A look at maximum atomic spin moment and formation energy in crystals of space group C2/m

What follows are the calculated maximum atomic spin moment and formation energy of 13 crystals of space group C2/m. The method was PBE, and the program was VASP.

| crystal | max. spin moment of an atom (μB) | formation energy (eV/atom) |
|---|---|---|
| KHf2RuO6 | 0.8 | -2.397 |
| Cr2AuRuO4 | 2.8 | -1.146 |
| Ti2FeS4 | 2.4 | -1.133 |
| La4Co2Sn5 | 0.5 | -0.620 |
| Y6Ga15In2Co5 | 0.3 | -0.453 |
| Fe2WB3 | 1.6 | -0.296 |
| Ca4Ni3C5 | 0.0 | -0.192 |
| Mg2MnAl2Ga | 2.0 | -0.144 |
| Fe3Pt2 | 2.9 | -0.106 |
| Ni5Pt | 0.7 | -0.043 |
| Fe11Mo6C5 | 1.9 | -0.016 |
| Co2Rh | 1.9 | 0.066 |
| CoRu | 1.0 | 0.124 |

For this set of crystals, the formation energy does not track the maximum atomic spin moment. The 3 crystals that contain ruthenium have a mean formation energy of -1.140 eV/atom. The others average -0.294 eV/atom.